Computed band gap and effective electron mass of crystals of space group C222

For 6 crystals of space group C222, the table gives the band gap and effective electron mass as calculated with PBEsol. The calculations were run in CP2K. These values were computed on structures that had already been relaxed with r2SCAN. The mean atomic mass is given by the formula alone, so it is not a calculated result.

| crystal | mean atomic mass (u) | band gap (eV) | electron mass (mₑ) |
|---|---|---|---|
| HfTi3O8 | 37.51 | 2.225 | 0.649 |
| HfSn3O8 | 55.22 | 2.378 | 0.314 |
| Si2SnO6 | 30.10 | 3.387 | 0.604 |
| Zr3HfO8 | 48.35 | 3.978 | 0.604 |
| Si2GeO6 | 24.98 | 4.671 | 0.546 |
| Si2CO6 | 18.24 | 5.892 | 0.547 |

- Si2CO6 has the largest band gap in the table, 5.892 eV, and HfTi3O8 the smallest, 2.225 eV.
- On the whole, the band gap tends to be smaller where the mean atomic mass is higher.
- Compare HfSn3O8 and HfTi3O8: the mean atomic mass is higher for HfSn3O8 (55.22 u, against 37.51 u), but the band gap is larger (2.378 eV, against 2.225 eV).